The change in volume per atom and distance to the site's neighbours of antimony-doped crystals

Using the unnamed code at the r2SCAN level, the change in volume per atom and distance to the site's neighbours were worked out for 14 antimony-doped crystals, as the table shows.

```
crystal      crystal structure                      defect  change in volume (%)  mean distance to neighbours (Å)
Cd2SiGeO6                   R3  Sb-doped, cell of 40 atoms                  4.55                           2.0069
GaN                zinc blende  Sb-doped, cell of 32 atoms                  3.62                           2.2085
Al5GaAs3P2N                 Cm  Sb-doped, cell of 36 atoms                  2.27                           2.5489
AlGa3P4                  P-4m2  Sb-doped, cell of 32 atoms                  2.27                           2.5538
SiGe                        P1  Sb-doped, cell of 48 atoms                  0.93                           2.5823
YSi2                  I4_1/amd  Sb-doped, cell of 54 atoms                  1.88                           2.6557
BeCdGe2As4                 I-4  Sb-doped, cell of 40 atoms                  1.75                           2.6980
Ge3Sn                    P-3m1  Sb-doped, cell of 32 atoms                  1.91                           2.7588
ZnS                     P6_3mc  Sb-doped, cell of 36 atoms                  3.11                           2.7612
CdAg2GeTe4               I-42m  Sb-doped, cell of 32 atoms                  1.89                           2.8656
Cs2SnI5Br                 I4mm  Sb-doped, cell of 36 atoms                 −0.18                           2.8945
CdSe                 rock salt  Sb-doped, cell of 54 atoms                  0.80                           2.9330
Zn3CdHg4Te8                R3m  Sb-doped, cell of 48 atoms                  0.25                           2.9596
Hf5Ge3                P6_3/mcm  Sb-doped, cell of 32 atoms                  1.23                           2.9803
```

Where the change in volume per atom was larger, the distance to the site's neighbours was usually smaller. One exception was Sb-doped ZnS compared with Sb-doped SiGe. Its change in volume per atom was larger, at 3.11 % versus 0.93 %, but its distance to the site's neighbours, at 2.7612 Å, was larger than the 2.5823 Å of Sb-doped SiGe.